# Computed volume per atom, band gap and density across crystals that contain silicon

So far, 7 crystals that contain silicon have been calculated with r2SCAN+D4 in VASP 6.6.1, and their volume per atom, band gap and density are listed in the table.

```
crystal     structure  volume per atom (Å³)  band gap (eV)  density (g/cm³)
Zn2Si    antifluorite                  16.4            0.0            5.363
SiSe2          P3_221                  25.1            2.0            4.099
SiC           WC type                   8.9            0.0            3.744
SiC          wurtzite                  10.3            2.6            3.247
Si3N4          P6_3/m                  10.3            5.0            3.221
SiO2           P3_221                  12.4            6.7            2.678
SiS2           P3_221                  21.2            2.8            2.410
```

- With one element moving down its group, the band gap falls throughout: SiO2 6.7 eV, SiS2 2.8 eV, SiSe2 2.0 eV.
- With some exceptions, the crystals whose density is higher show a smaller band gap.
- Against this trend, SiSe2 has a higher density than SiC (WC type) (4.099 g/cm³ and 3.744 g/cm³), but its band gap of 2.0 eV is larger than the 0.0 eV of SiC (WC type).